Table of bulk modulus and mean nearest-neighbour distance for crystals of space group Amm2

The table lists 7 crystals of space group Amm2 with their bulk modulus and mean nearest-neighbour distance. We calculate all values with SevenNet-l3i5 in SevenNet 0.13.0.

```
crystal        bulk modulus (GPa)  mean nearest-neighbour distance (Å)
CoNiB2                        286                                 1.95
Ni4CuAuSn2                    139                                 2.60
Zn3CdS2O2                      72                                 2.12
Ba2Ti4SnPbO12                  64                                 2.01
AlIn3As3P                      56                                 2.54
RbNbSe3                        44                                 2.70
Sr4InAuN2                      40                                 2.69
```

Crystals with a higher bulk modulus mostly have a smaller mean nearest-neighbour distance. An exception is Ni4CuAuSn2 against Ba2Ti4SnPbO12. Its bulk modulus is higher (139 GPa against 64 GPa), yet its mean nearest-neighbour distance is larger (2.60 Å against 2.01 Å). These results say nothing about whether each crystal can be made. Some of the crystals exist only on paper.